## Mean nearest-neighbour distance and density for crystals of space group P-43m

We calculated the mean nearest-neighbour distance and density of 12 crystals of space group P-43m. The method was MS-PBEl, and the program was VASP 6.6.1. The results are in the table. No calculation was needed for the mean atomic mass. The formula fixed it.

| crystal | mean atomic mass (u) | mean nearest-neighbour distance (Å) | density (g/cm³) |
|---|---|---|---|
| In7Au4Sb | 143 | 2.8471 | 9.9 |
| In7Au4Sn | 143 | 2.8407 | 10.0 |
| In7Au4Pd | 142 | 2.8008 | 10.4 |
| In7CuAu4 | 138 | 2.7766 | 10.2 |
| MgCd7Si4 | 77 | 2.7674 | 5.8 |
| Mg3Cd5Si4 | 62 | 2.7573 | 4.8 |
| Mg7CdSi4 | 33 | 2.7498 | 2.5 |
| ZnCd3Te4 | 114 | 2.7416 | 5.6 |
| ZnCd3Se4 | 90 | 2.5627 | 5.4 |
| Ga4Sb3P | 84 | 2.5107 | 5.3 |
| ZnCd3S4 | 66 | 2.4484 | 4.5 |
| Ga4SbP3 | 62 | 2.4322 | 4.5 |

- We saw a tendency in the table. Where the density was higher, the mean nearest-neighbour distance was mostly larger too.
- Compare Ga4Sb3P with Mg7CdSi4. The density of Ga4Sb3P was 5.3 g/cm³, that of Mg7CdSi4 was 2.5 g/cm³. The mean nearest-neighbour distance came to 2.5107 Å and 2.7498 Å. So the mean nearest-neighbour distance of Ga4Sb3P was smaller, against the tendency.
- In7Au4Pd and In7Au4Sb also broke the trend. The density of In7Au4Pd was 10.4 g/cm³, and that of In7Au4Sb was 9.9 g/cm³. So In7Au4Pd had the higher density. Even so, its mean nearest-neighbour distance of 2.8008 Å was smaller than the 2.8471 Å of In7Au4Sb.
- The largest mean nearest-neighbour distance belonged to In7Au4Sb. It came to 2.8471 Å. The smallest belonged to Ga4SbP3, at 2.4322 Å.